## Computed values for films with (10-10) faces: work function and density of states near the Fermi level

The table below covers 8 films with (10-10) faces. For each one it gives the work function and density of states near the Fermi level as I computed them with r2SCAN in the unnamed code.

```
crystal         crystal structure                     film  work function (eV)  DOS within 0.2 eV of the Fermi level (states/eV per atom)
CoPdO2(10-10)                R-3m                    5.8 Å               5.115                                                       0.52
CaGa2(10-10)             P6_3/mmc                   15.3 Å               4.634                                                       0.44
Ni2Cu7(10-10)               P-31m                   15.0 Å               4.358                                                       0.54
RhPb(10-10)                P6/mmm                   16.4 Å               4.068                                                       0.48
Ti3SeS2(10-10)                  –   8 Å, Se at the surface               4.059                                                       0.51
Ti2O(10-10)             CdI2 type                   12.9 Å               3.793                                                       0.99
Ti(10-10)                       –  13 Å, Ti at the surface               3.501                                                       1.10
Ba2Sr7(10-10)               P-3m1                   11.6 Å               2.412                                                       1.67
```

Ba2Sr7(10-10) has the highest density of states near the Fermi level in the table at 1.67 states/eV per atom, and CaGa2(10-10) has the lowest density of states near the Fermi level at 0.44 states/eV per atom. As a rough trend, the entries with a higher density of states near the Fermi level have a smaller work function. I'd point to CoPdO2(10-10) and RhPb(10-10) as one exception. The density of states near the Fermi level is 0.52 states/eV per atom for CoPdO2(10-10) and 0.48 states/eV per atom for RhPb(10-10), while the work function is 5.115 eV for CoPdO2(10-10) and 4.068 eV for RhPb(10-10), so the work function of CoPdO2(10-10) is larger despite its higher density of states near the Fermi level. A further case is Ni2Cu7(10-10) against Ti3SeS2(10-10). Although Ni2Cu7(10-10) has the higher density of states near the Fermi level (0.54 states/eV per atom vs. 0.51 states/eV per atom), the work function of Ni2Cu7(10-10) is larger than that of Ti3SeS2(10-10), 4.358 eV vs. 4.059 eV.